### Calculated maximum atomic spin moment, defect formation energy and gap between filled and empty levels for point defects in crystals that contain nitrogen

This table holds calculated values of the maximum atomic spin moment, defect formation energy and gap between filled and empty levels for 9 point defects in crystals that contain nitrogen. The calculations were done in VASP at the rev-vdW-DF2 level.

```
crystal   crystal structure                                                                             defect  max. spin moment of an atom (μB)  defect formation energy (eV)  gap between filled and empty levels (eV)
MnC2S2N2                P-1                                                  N-on-C antisite, cell of 28 atoms                              4.21                         0.004                                     0.486
AgNO2                  Imm2                                                        O vacancy, cell of 31 atoms                              0.65                         2.501                                     0.103
BN                    P-6m2  N vacancy (site 2 of 2), −3% biaxial strain in the (0001) plane, cell of 35 atoms                              0.09                         4.336                                     0.060
ScB7N8                   Cm                                          N vacancy (site 7 of 8), cell of 47 atoms                              0.09                         7.997                                     0.000
AlB3N4                   Pm                                          N vacancy (site 1 of 4), cell of 31 atoms                              0.12                         6.579                                     0.269
AlBN2                    Cm                                                        B vacancy, cell of 31 atoms                              0.61                         7.804                                     0.000
Al2GaBN4                 Pm                                                       Ga vacancy, cell of 31 atoms                              0.45                         6.318                                     0.000
ReNCl4                   I4                                                        N vacancy, cell of 23 atoms                              0.96                         0.118                                     0.000
H6C6Br3N             P2_1/m                                          H vacancy (site 3 of 5), cell of 31 atoms                              0.46                         2.794                                     1.304
```

Among these crystals, the N vacancy in ScB7N8 has the highest defect formation energy, at 7.997 eV, and the N-on-C antisite in MnC2S2N2 the lowest defect formation energy, at 0.004 eV. There is a general tendency for the maximum atomic spin moment to be smaller in crystals whose defect formation energy is higher. Not every pair follows this. Although the B vacancy in AlBN2 has a higher defect formation energy than the N vacancy in BN (7.804 eV against 4.336 eV), its maximum atomic spin moment is larger (0.61 μB against 0.09 μB). The 5 crystals that contain boron have a mean defect formation energy of 6.607 eV, while the others have a mean of 1.354 eV.

We treat the defects as neutral, and we take the pure elements as the reservoir for atoms that are added or removed.